## Survey of minimum direct gaps across crystals of three elements

For 14 crystals of three elements, the minimum direct gaps were calculated with HSE06+D3(BJ)-ATM using the unnamed code, and the results are collected in the table below. The geometries used here are not relaxed with the same method as the properties. They come from an earlier relaxation with PBE. The column for mean atomic mass follows from each formula alone and is independent of the calculations.

```
crystal    structure  mean atomic mass (u)  minimum direct gap (eV)
AgGaS2         I-42d                  60.4                      2.1
Zr2N2O          C2/m                  45.3                      3.2
LiAuO         I4/mmm                  73.3                      2.7
Sc4InN5       I4/mmm                  36.5                      1.3
Sc3InN4        P-6m2                  38.2                      2.2
Sc3In2N5      I4/mmm                  43.5                      1.4
Ca2Ga2O5        Ima2                  33.3                      3.7
ZrHf3O8        I-42m                  62.9                      6.2
CuScO2      P6_3/mmc                  35.1                      3.8
Al3In2Sb5        R3m                  91.9                      1.0
Ca2Sc2O5        Ima2                  27.8                      5.1
Sc4AlN5       I4/mmm                  27.7                      1.1
Sc4GaN5       I4/mmm                  32.0                      1.2
Zr3TiS8         Amm2                  48.2                      1.3
```

The mean atomic mass and the minimum direct gap do not appear to be related in any consistent way here. Comparing Ca2Sc2O5 with Sc4AlN5 shows that similar mean atomic masses (27.8 u, 27.7 u) can coexist with quite different minimum direct gaps (5.1 eV, 1.1 eV). Moving down the group within the series Sc4AlN5 1.1 eV, Sc4GaN5 1.2 eV, Sc4InN5 1.3 eV, the minimum direct gap goes up each time. In terms of minimum direct gap, ZrHf3O8 (6.2 eV) and Al3In2Sb5 (1.0 eV) mark the two ends of the range.